# Films that contain rhodium and their calculated mean nearest-neighbour distance and surface energy

In this experiment the mean nearest-neighbour distance and surface energy of 13 films that contain rhodium were computed with MACE-MPA-0, and MACE 0.3.16 was used for all runs. The table collects the results.

```
crystal        crystal structure    film  mean nearest-neighbour distance (Å)  surface energy (J/m²)
Zr2Rh(101)                I4/mcm   8.4 Å                                 2.69                  1.647
CoPt2Rh(010)                C2/m   6.7 Å                                 2.59                  2.116
LaRhGe3(100)                I4mm   4.5 Å                                 2.64                  0.889
RhIrO4(100)                 Cmmm   9.6 Å                                 1.97                  1.281
RhAgO2(11-20)               R-3m   9.3 Å                                 2.04                  1.065
MgRh(110)              CsCl type  13.1 Å                                 2.70                  1.473
Co2RhRu(110)              P4/mmm   7.4 Å                                 2.49                  2.424
LiRh(11-20)              WC type   6.6 Å                                 2.59                  1.530
FeRh(110)              CsCl type  12.8 Å                                 2.59                  1.888
CoRh(100)                   C2/m  16.6 Å                                 2.55                  1.997
RhSn(001)                  P2_13  10.2 Å                                 2.68                  0.916
Al3Rh(11-20)               P-6m2   7.3 Å                                 2.53                  1.342
Al2CoRh(110)              P4/mmm   6.2 Å                                 2.48                  1.949
```

No crystal here exceeds MgRh(110) in mean nearest-neighbour distance, which reaches 2.70 Å, and none falls below RhIrO4(100), which comes to 1.97 Å. For this set of crystals, knowing the mean nearest-neighbour distance says little about the surface energy. With a mean nearest-neighbour distance of 2.55 Å for CoRh(100) and 2.53 Å for Al3Rh(11-20), the two crystals are almost alike in this respect, yet their surface energy differs markedly, 1.997 J/m² compared with 1.342 J/m².